Defect formation energy and outward shift of the neighbours of point defects in crystals that contain arsenic

For 7 point defects in crystals that contain arsenic, we calculated the defect formation energy and outward shift of the neighbours with PBE, using the unnamed plane-wave code. The results are collected in the table below.

```json
[
  {"crystal": "Al3In3Sb2AsP3", "crystal structure": "Pmm2", "defect": "In-on-Al antisite (next to 3 P and 1 Sb), cell of 48 atoms", "defect formation energy (eV)": 0.5, "mean outward shift of neighbours (Å)": 0.155},
  {"crystal": "TaNb3AsP3", "crystal structure": "Pmm2", "defect": "Ta-on-Nb antisite (next to 2 As and 4 P), cell of 32 atoms", "defect formation energy (eV)": 0.2, "mean outward shift of neighbours (Å)": -0.001},
  {"crystal": "AlGaBAs3", "crystal structure": "P3m1", "defect": "Al-on-Ga antisite, cell of 24 atoms", "defect formation energy (eV)": -0.2, "mean outward shift of neighbours (Å)": -0.003},
  {"crystal": "GaInAsN", "crystal structure": "R3m", "defect": "As-on-Ga antisite, cell of 28 atoms", "defect formation energy (eV)": 1.8, "mean outward shift of neighbours (Å)": -0.017},
  {"crystal": "BaPd2As2", "crystal structure": "P4/mmm", "defect": "Pd vacancy, cell of 29 atoms", "defect formation energy (eV)": 0.8, "mean outward shift of neighbours (Å)": -0.021},
  {"crystal": "Al3As2P", "crystal structure": "Imm2", "defect": "P vacancy, cell of 29 atoms", "defect formation energy (eV)": 4.3, "mean outward shift of neighbours (Å)": -0.201},
  {"crystal": "Ga3InAs4", "crystal structure": "Amm2", "defect": "As vacancy (next to 2 Ga and 2 In), cell of 31 atoms", "defect formation energy (eV)": 2.0, "mean outward shift of neighbours (Å)": -0.253}
]
```

The defect formation energy ranges from -0.2 eV for the Al-on-Ga antisite in AlGaBAs3 to 4.3 eV for the P vacancy in Al3As2P. As a rule, though not without exceptions, the crystals with the higher defect formation energies show the smaller outward shifts of the neighbours. Compared with the Al-on-Ga antisite in AlGaBAs3, the In-on-Al antisite in Al3In3Sb2AsP3 has a higher defect formation energy (0.5 eV versus -0.2 eV) but an outward shift of the neighbours that is larger (0.155 Å versus -0.003 Å), contrary to the general tendency. Each defect is neutral, and its energy is defined for atoms exchanged with the pure elements.